This table covers 12 crystals of space group P4/mmm. Its columns give the formation energy and net spin moment per atom. The numbers come from PBE calculations run in Quantum ESPRESSO.

| crystal | formation energy (eV/atom) | net moment per atom (μB) |
|---|---|---|
| MnFe5Co4 | −0.0234 | 2.18 |
| Fe5Co4Pd | −0.0545 | 2.15 |
| FePd | −0.0725 | 1.67 |
| Fe2NiCu | 0.0332 | 1.52 |
| FeNi9Pt2 | −0.0760 | 0.82 |
| BaCaFe2O6 | −1.9402 | 0.73 |
| TaCrN2 | −0.7173 | 0.61 |
| LaAl2FeO6 | −2.3458 | 0.50 |
| Ca2VFeO6 | −2.3706 | 0.30 |
| Ba2ZrMnO6 | −2.7245 | 0.30 |
| VNi2RuSi8 | −0.2380 | 0.14 |
| CrPbO2 | −1.1855 | 0.00 |

Let us start with the formation energy. Fe2NiCu has the highest formation energy in the table, at 0.0332 eV/atom. Ba2ZrMnO6 has the lowest, at −2.7245 eV/atom. There is a tendency in the table. Crystals with a higher formation energy generally show a larger net spin moment per atom. It holds for most crystals, but not necessarily for all.

Take VNi2RuSi8 and BaCaFe2O6 as a counterexample. Their formation energy values are −0.2380 eV/atom and −1.9402 eV/atom. Their net spin moment per atom values are 0.14 μB and 0.73 μB. So VNi2RuSi8 has the higher formation energy, but its net spin moment per atom is smaller. Take the 5 crystals that contain oxygen. Their formation energy averages −2.1133 eV/atom. The other crystals average −0.1641 eV/atom. Not every crystal here has been made. Some exist only on paper, and calculations of this kind cannot tell us which ones can be.